For 13 crystals of three elements, the following table gives the net spin moment per atom and volume per atom as calculated with PBE in VASP. Unlike the other columns, the mean atomic mass needs no calculation: it comes straight from the formula.

| crystal | structure | net moment per atom (μB) | mean atomic mass (u) | volume per atom (Å³) |
|---|---|---|---|---|
| VOsC2 | Pnma | 0.00 | 66.30 | 10.16 |
| SrMgNi | Pnma | 0.00 | 56.87 | 23.78 |
| Y3Ni13C2 | P6/mmm | 0.11 | 58.54 | 12.67 |
| CsNi3Sn3 | Pmmn | 0.00 | 95.02 | 21.08 |
| MnNi3C3 | Pnma | 0.00 | 38.15 | 9.55 |
| La2Mn3Si2 | P2_1/c | 0.39 | 71.26 | 20.27 |
| Cr9PtOs5 | Cmm2 | 0.03 | 107.61 | 13.16 |
| Mn4Pt2C | Fd-3m | 1.86 | 88.85 | 13.22 |
| VWO4 | Pmn2_1 | 0.29 | 49.80 | 10.82 |
| LaMnSi3 | P6_3/mmc | 0.24 | 55.62 | 17.05 |
| CrRuN2 | P3m1 | 0.54 | 45.27 | 10.98 |
| Ba2InCo2 | C2 | 0.00 | 101.47 | 26.75 |
| Mn4Be8Pd | I4/mmm | 0.00 | 30.64 | 10.15 |

In this table, the volume per atom and the net spin moment per atom show no clear relation to each other. Cr9PtOs5 and Mn4Pt2C are almost twins in volume per atom (13.16 Å³ and 13.22 Å³) but not in net spin moment per atom, where they reach 0.03 μB and 1.86 μB.